### Values of volume per atom and Young's modulus in crystals of space group Cmmm

The table below lists the volume per atom and Young's modulus of 11 crystals of space group Cmmm, all calculated with PBE in VASP.

| crystal | volume per atom (Å³) | Young's modulus (GPa) |
|---|---|---|
| Cs4HI2F | 43.876 | 12 |
| ZrW | 18.626 | 131 |
| ZnAg3 | 17.124 | 74 |
| TaAl | 16.806 | 170 |
| Co3RuSi8 | 13.397 | 132 |
| YSc2InN4 | 12.761 | 273 |
| LiTa2AgO6 | 12.122 | 234 |
| Fe5Ni | 11.626 | 192 |
| Nb4CN3 | 10.955 | 390 |
| TiIrO4 | 10.911 | 259 |
| VWO4 | 10.860 | 286 |

As a rough guide, the crystals whose volume per atom is larger are mostly the ones whose Young's modulus is lower. An example that does not fit is YSc2InN4, whose volume per atom of 12.761 Å³ is larger than the 11.626 Å³ of Fe5Ni, while its Young's modulus, at 273 GPa, is higher than the 192 GPa of Fe5Ni. Nb4CN3 has the highest Young's modulus in the table, at 390 GPa. The lowest Young's modulus belongs to Cs4HI2F, at 12 GPa.